## Table of defect formation energy and maximum shift of a host atom for zirconium vacancies

This table gives the defect formation energy and maximum shift of a host atom of 14 zirconium vacancies as calculated with PBEsol in Quantum ESPRESSO 7.5.

\begin{tabular}{lrrrr}
\hline
crystal & crystal structure & defect & defect formation energy (eV) & max. shift of a host atom (Å) \\
\hline
ZrTi2N3 & P-3m1 & Zr vacancy, cell of 23 atoms & 3.201 & 0.086 \\
Zr2CuSe4 & spinel & Zr vacancy, cell of 27 atoms & 3.620 & 0.149 \\
Zr2Al4C5 & R-3m & Zr vacancy, cell of 32 atoms & 8.790 & 0.138 \\
Zr2TiN3 & P-3m1 & Zr vacancy, cell of 23 atoms & 3.568 & 0.112 \\
Zr4Ru2N & Fd-3m & Zr vacancy (6-fold site), cell of 27 atoms & 3.097 & 0.149 \\
ZrHfC2 & R-3m & Zr vacancy, cell of 27 atoms & 9.534 & 0.105 \\
Zr2HfCN2 & P3m1 & Zr vacancy (next to 6 N), cell of 23 atoms & 3.865 & 0.105 \\
ZrC & rock salt & Zr vacancy, cell of 53 atoms & 9.665 & 0.101 \\
ZrCuSi2 & P4/nmm & Zr vacancy, cell of 31 atoms & 4.861 & 0.114 \\
Zr3O & P6\_322 & Zr vacancy, cell of 23 atoms & 2.782 & 0.126 \\
Zr2Hf2CN3 & P-3m1 & Zr vacancy, cell of 31 atoms & 5.247 & 0.109 \\
Zr3HfO8 & P-42m & Zr vacancy (site 1 of 2), cell of 23 atoms & 16.516 & 0.290 \\
Zr2InC & P6\_3/mmc & Zr vacancy, cell of 31 atoms & 5.662 & 0.126 \\
Ba2ZrTiO6 & Fm-3m & Zr vacancy, cell of 39 atoms & 15.489 & 0.135 \\
\hline
\end{tabular}

For this set of crystals, knowing the maximum shift of a host atom says little about the defect formation energy.

The defects are neutral, and their energies are for atoms exchanged with the pure elements.